**Calculated maximum gap near the Fermi level, substitution energy and maximum atomic spin moment of bismuth-doped crystals**

Maximum gap near the Fermi level, substitution energy and maximum atomic spin moment, calculated with PBEsol in VASP, for 6 bismuth-doped crystals. Values are below.

\begin{tabular}{lrrrrr}
\hline
crystal & crystal structure & defect & max. gap near the Fermi level (eV) & substitution energy (eV) & max. spin moment of an atom (μB) \\
\hline
SnS2 & I-42d & Bi-doped, cell of 30 atoms & 1.1 & 1.6 & 0.127 \\
Si2GeO6 & C2 & Bi-doped, cell of 36 atoms & 3.1 & 3.7 & 0.158 \\
SiGe2SnO8 & C2 & Bi-doped, cell of 24 atoms & 1.5 & 3.2 & 0.245 \\
Zn3CdSeS3 & R3m & Bi-doped, cell of 32 atoms & 1.4 & 2.4 & 0.252 \\
MgTe & Imm2 & Bi-doped, +0.5\% biaxial strain in the (110) plane, cell of 32 atoms & 1.7 & 2.7 & 0.258 \\
MnNiF4 & Cmmm & Bi-doped, cell of 24 atoms & 0.6 & 0.0 & 4.511 \\
\hline
\end{tabular}

Crystals with a higher substitution energy mostly have a larger maximum gap near the Fermi level too. Not without exceptions. One case that does not fit: Bi-doped SiGe2SnO8 against Bi-doped MgTe. The substitution energy of Bi-doped SiGe2SnO8 is higher (3.2 eV against 2.7 eV). Its maximum gap near the Fermi level is smaller (1.5 eV against 1.7 eV). The maximum gap near the Fermi level of Bi-doped Si2GeO6 is the largest here, 3.1 eV. That of Bi-doped MnNiF4 is the smallest, 0.6 eV. Defects: neutral. Energies: atoms exchanged with the pure elements.